Status of the net spin moments per atom calculations for crystals of space group P4/mmm

I have now computed net spin moments per atom for 8 crystals of space group P4/mmm with PBEsol, running Quantum ESPRESSO 7.5, and the results are collected in the following table. Mean atomic masses follow from the formulas alone. They are not output of the calculations.

\begin{tabular}{lrr}
\hline
crystal & net moment per atom (μB) & mean atomic mass (u) \\
\hline
Mn3Al6CoCu2 & 0.5 & 42.73 \\
MnAl4Co2Ni & 0.1 & 42.43 \\
FeNi6Pd & 0.9 & 64.30 \\
TiVCo4Sn2 & 0.6 & 71.50 \\
FePt3 & 0.0 & 160.27 \\
Mn2ZnAl & 1.3 & 50.56 \\
ZnAlFe2Co4 & 1.2 & 54.97 \\
ZnNi6Ge & 0.2 & 61.27 \\
\hline
\end{tabular}

I find the largest net spin moment per atom for Mn2ZnAl, at 1.3 μB, and the smallest net spin moment per atom for FePt3, at 0.0 μB. I looked for a trend between net spin moment per atom and mean atomic mass but found none that is clear in these data. For the 3 entries that contain zinc, I get a mean net spin moment per atom of 0.9 μB. The other crystals give a mean of 0.4 μB.